Density, band gap and lattice parameter a of crystals with the rock-salt structure: calculated values

In the table that follows, 10 crystals with the rock-salt structure are listed together with their density, band gap and lattice parameter a. These values were not measured but calculated, with r2SCAN+D3(BJ) in GPAW 26.7.0. The mean atomic mass was derived from the formula of each crystal rather than from the calculations.

```
crystal  density (g/cm³)  band gap (eV)  mean atomic mass (u)  a (Å)
KH                  1.55           3.90                  20.1  5.565
CaO                 3.40           4.23                  28.0  4.786
AlN                 4.16           5.54                  20.5  4.031
BaS                 4.27           2.50                  84.7  6.411
CaTe                4.36           1.92                  83.8  6.343
BaSe                4.94           2.30                 108.2  6.623
BaTe                5.05           1.92                 132.5  7.036
BaO                 5.95           2.35                  76.7  5.552
CuI                 6.90           0.00                  95.2  5.682
GaN                 7.43           1.13                  41.9  4.215
```

Where the band gap was larger, the density was mostly lower. One exception was BaO: its band gap was larger than that of CaTe (2.35 eV against 1.92 eV), yet its density, 5.95 g/cm³, was higher than the 4.36 g/cm³ of CaTe. A further exception was AlN. Its band gap (5.54 eV) was larger than that of KH (3.90 eV), yet its density (4.16 g/cm³) was higher than the 1.55 g/cm³ found for KH. Of all the crystals listed, GaN had the highest density and KH the lowest. No consistent rise or fall of the density appeared in the series BaO 5.95 g/cm³, BaS 4.27 g/cm³, BaSe 4.94 g/cm³, BaTe 5.05 g/cm³, although only one element changed, down its group.